On the maximum atomic spin moments of crystals of space group Immm that contain oxygen

The table lists the maximum atomic spin moments of 6 crystals of space group Immm that contain oxygen, calculated with PBE in the unnamed plane-wave code. The mean atomic mass requires no calculation of the crystal. It follows from the formula alone.

```
crystal    mean atomic mass (u)  max. spin moment of an atom (μB)
TiNb2VO8                  34.38                              1.45
Mg3Cu2O5                  28.00                              0.61
TiVW2O8                   49.54                              1.33
CoH4Cl2O2                 18.43                              2.44
TiV3O8                    27.39                              0.81
HfV3O8                    38.28                              0.85
```

With 2.44 μB, CoH4Cl2O2 has the largest maximum atomic spin moment of all, while the maximum atomic spin moment of Mg3Cu2O5, 0.61 μB, is the smallest in the table. In this table, the mean atomic mass and the maximum atomic spin moment are not related in any clear way.